**Change in volume per atom, distance to the site's neighbours and maximum gap near the Fermi level, point defects in crystals that contain gallium**

11 point defects in crystals that contain gallium. Columns: change in volume per atom, distance to the site's neighbours and maximum gap near the Fermi level. Values calculated with r2SCAN, run in VASP 6.6.1.

| crystal | crystal structure | defect | change in volume (%) | mean distance to neighbours (Å) | max. gap near the Fermi level (eV) |
|---|---|---|---|---|---|
| AgGaS2 | I-42d | O-doped, cell of 32 atoms | −2.76 | 2.1788 | 1.4 |
| AlGaIn2As4 | P-42m | Fe-doped, cell of 32 atoms | −1.52 | 2.4449 | 0.4 |
| Al5GaAs6 | Cm | S-doped, cell of 36 atoms | −0.10 | 2.4644 | 1.8 |
| Ga3AlN4 | Cm | 8.33% Zn | 0.25 | 1.9951 | 2.6 |
| AlGa3Sb4 | Amm2 | Te-doped, cell of 32 atoms | 1.12 | 2.7639 | 0.4 |
| GaInP2 | Cm | 25% Sn | 1.17 | 2.5831 | 0.8 |
| Al5GaN6 | Cm | 5.56% O | 1.23 | 1.9612 | 4.0 |
| GaN | wurtzite | Sc-doped, cell of 36 atoms | 1.44 | 2.0665 | 2.5 |
| GaAlAs2 | R3m | 12.5% Sn | 2.17 | 2.6212 | 1.1 |
| Ga3AlAs4 | P3m1 | Bi-doped, cell of 32 atoms | 2.18 | 2.6276 | 0.7 |
| Ga2O3 | C2/m | 12.5% Sn | 5.17 | 2.0172 | 1.8 |

Checked change in volume per atom against maximum gap near the Fermi level: no clear connection in these data.